### Effective hole mass, effective electron mass and band gap of crystals that contain selenium

Using VASP 6.6.1 with PBEsol, we computed the effective hole mass, effective electron mass and band gap of 12 crystals that contain selenium. The table gives the values. Calculations of this kind do not show whether all of these crystals can be made, and some of them exist only on paper.

```
crystal          structure  hole mass (mₑ)  electron mass (mₑ)  band gap (eV)
Mg5PbTeSe4S             Cm             1.0                0.44          1.417
MgCd7Te2Se2S4           Pm             0.2                0.09          0.315
Cu2SeC2SN2              Pm             0.5                1.71          1.989
Li2Sc2TeSe3            R3m             0.8                1.82          0.671
LaLuSe3               C2/m             0.3                0.36          0.588
NbTl3Se2S2            Fmm2             0.5                0.71          1.524
Mg3TeSe2              P3m1             0.5                0.19          1.581
Zn2Cd2TeSeS2          Fmm2             0.2                0.09          0.699
As2Se5                Fdd2             0.9                0.54          1.384
TaNbSe5               Pmm2             1.2                0.73          0.302
Mg3ZnHg2Se6             P1             0.3                0.10          0.926
ZnSe           zinc blende             0.2                0.09          1.233
```

As a tendency, a larger effective electron mass went with a larger effective hole mass in this table. Cu2SeC2SN2 and Mg5PbTeSe4S went against the tendency. The effective electron mass was larger for Cu2SeC2SN2 (1.71 mₑ) than for Mg5PbTeSe4S (0.44 mₑ), while the effective hole mass of Cu2SeC2SN2 (0.5 mₑ) was smaller than that of Mg5PbTeSe4S (1.0 mₑ). We saw the same kind of deviation for Li2Sc2TeSe3 and TaNbSe5. Here Li2Sc2TeSe3 showed the larger effective electron mass (1.82 mₑ, compared with 0.73 mₑ for TaNbSe5), but the effective hole mass computed for Li2Sc2TeSe3, 0.8 mₑ, was smaller than the 1.2 mₑ computed for TaNbSe5. The 3 crystals that contain zinc had a mean effective electron mass of 0.09 mₑ, the others one of 0.73 mₑ.